### Substitution energy, distance to the site's neighbours and change in volume per atom across a set of selenium-doped crystals that contain phosphorus

The table lists the substitution energy, distance to the site's neighbours and change in volume per atom of 10 selenium-doped crystals that contain phosphorus, all calculated with PET-OMat-S+D3(BJ) in UPET.

```json
[
  {"crystal": "AlGa2P3", "crystal structure": "P6_3mc", "defect": "Se-doped, cell of 36 atoms", "substitution energy (eV)": 0.1, "mean distance to neighbours (Å)": 2.52, "change in volume (%)": 0.73},
  {"crystal": "In3SbP2", "crystal structure": "P3m1", "defect": "Se-doped, cell of 24 atoms", "substitution energy (eV)": -1.0, "mean distance to neighbours (Å)": 2.74, "change in volume (%)": -1.09},
  {"crystal": "GaIn4AsP4", "crystal structure": "R3m", "defect": "Se-doped, cell of 30 atoms", "substitution energy (eV)": -0.4, "mean distance to neighbours (Å)": 2.72, "change in volume (%)": 1.29},
  {"crystal": "Al6SbAsP4", "crystal structure": "Cm", "defect": "Se-doped, cell of 36 atoms", "substitution energy (eV)": 0.0, "mean distance to neighbours (Å)": 2.53, "change in volume (%)": 0.59},
  {"crystal": "InP", "crystal structure": "zinc blende", "defect": "Se-doped, cell of 32 atoms", "substitution energy (eV)": -0.5, "mean distance to neighbours (Å)": 2.72, "change in volume (%)": 1.07},
  {"crystal": "Ga3Sb2P", "crystal structure": "P3m1", "defect": "Se-doped, cell of 36 atoms", "substitution energy (eV)": -0.2, "mean distance to neighbours (Å)": 2.65, "change in volume (%)": 1.48},
  {"crystal": "Al3SbAsP", "crystal structure": "P3m1", "defect": "Se-doped, cell of 24 atoms", "substitution energy (eV)": 0.2, "mean distance to neighbours (Å)": 2.59, "change in volume (%)": 1.52},
  {"crystal": "In4As3P", "crystal structure": "P-43m", "defect": "Se-doped, cell of 32 atoms", "substitution energy (eV)": -0.6, "mean distance to neighbours (Å)": 2.76, "change in volume (%)": 1.31},
  {"crystal": "Ta2Nb2AsP3", "crystal structure": "C2", "defect": "Se-doped, cell of 32 atoms", "substitution energy (eV)": -0.2, "mean distance to neighbours (Å)": 2.58, "change in volume (%)": -0.05},
  {"crystal": "Cd2Si2As3P", "crystal structure": "C2", "defect": "Se-doped, cell of 32 atoms", "substitution energy (eV)": 0.2, "mean distance to neighbours (Å)": 2.59, "change in volume (%)": 1.32}
]
```

On average, the substitution energy is -0.6 eV for the 4 crystals that contain indium and 0.0 eV for the rest. Crystals with a larger distance to the site's neighbours mostly have a lower substitution energy. With a distance to the site's neighbours of 2.59 Å, Se-doped Al3SbAsP exceeds Se-doped Al6SbAsP4 (2.53 Å) in this respect, yet the substitution energy of Se-doped Al3SbAsP, 0.2 eV, is higher than that of Se-doped Al6SbAsP4, 0.0 eV.

For the defects, which are neutral, the energies assume that atoms are exchanged with the pure elements.